We calculated the defect formation energy and maximum shift of a host atom of 12 point defects in crystals that contain niobium with PBE in VASP 6.6.1 and list the results below.

| crystal | crystal structure | defect | defect formation energy (eV) | max. shift of a host atom (Å) |
|---|---|---|---|---|
| KNaNbSbO6 | F-43m | Na-on-Nb antisite, cell of 40 atoms | 11.88 | 0.32 |
| TiNbCo4 | F-43m | Co-on-Ti antisite, cell of 24 atoms | 0.96 | 0.17 |
| TaNbCo6 | P4/mmm | Nb vacancy, cell of 31 atoms | 3.81 | 0.11 |
| NbPS | Immm | S-on-P antisite, cell of 30 atoms | 0.46 | 0.11 |
| ScNbH2 | Pmmm | H interstitial, cell of 33 atoms | −0.58 | 0.08 |
| TiNbAl6 | C2/m | Al vacancy (next to 8 Al, 2 Nb and 2 Ti), cell of 23 atoms | 2.36 | 0.08 |
| NbSiC2 | P6_3mc | H interstitial, cell of 33 atoms | −0.14 | 0.04 |
| Li2TaNbO6 | R3 | Nb-on-Ta antisite, cell of 40 atoms | 0.45 | 0.03 |
| TiTaNbC3 | I4mm | Ti-on-Nb antisite, cell of 30 atoms | −0.67 | 0.02 |
| Nb6SnPb | Pm-3 | Nb-on-Sn antisite, cell of 32 atoms | 0.17 | 0.02 |
| Ta2NbSi6 | C222 | Nb-on-Ta antisite, cell of 36 atoms | −0.26 | 0.01 |
| TaNbB2O8 | I-4m2 | Ta-on-Nb antisite, cell of 48 atoms | −0.64 | 0.00 |

The Na-on-Nb antisite in KNaNbSbO6 has the highest defect formation energy in the table, at 11.88 eV, and the Ti-on-Nb antisite in TiTaNbC3 the lowest, at −0.67 eV. Ordered by maximum shift of a host atom, the crystals fall roughly into the same order of defect formation energy. One departure from this trend concerns the H interstitial in ScNbH2 and the Nb-on-Sn antisite in Nb6SnPb. Although the maximum shift of a host atom of the H interstitial in ScNbH2 is larger (0.08 Å versus 0.02 Å), its defect formation energy is lower (−0.58 eV versus 0.17 eV). The same irregularity appears for the S-on-P antisite in NbPS relative to the Al vacancy in TiNbAl6: a larger maximum shift of a host atom of 0.11 Å, compared with 0.08 Å, goes with a lower defect formation energy of 0.46 eV, compared with 2.36 eV. Averaged over the 3 crystals that contain oxygen, the defect formation energy is 3.90 eV, against 0.68 eV for the rest.

Each defect is neutral, and its energy counts atoms as exchanged with the pure elements.